## Computed volume per atom, minimum optical phonon frequency and formation energy for a set of crystals of space group Pna2_1

We begin with a table of 6 crystals of space group Pna2_1. It shows the volume per atom, minimum optical phonon frequency and formation energy of each crystal, calculated in UPET with PET-OMat-S.

| crystal | volume per atom (Å³) | min. optical phonon at Γ (cm⁻¹) | formation energy (eV/atom) |
|---|---|---|---|
| CdP2 | 23.98 | 57 | -0.123 |
| MgSiN2 | 10.85 | 213 | -1.231 |
| TiWC | 12.64 | 103 | -0.476 |
| VWC | 11.81 | 113 | -0.326 |
| CdSb2 | 37.49 | 27 | 0.014 |
| MgGeAs2 | 25.65 | 51 | -0.260 |

The volume per atom ranges from 10.85 Å³ for MgSiN2 to 37.49 Å³ for CdSb2. In this table, ranking the crystals by minimum optical phonon frequency gives precisely the opposite sequence to ranking them by volume per atom.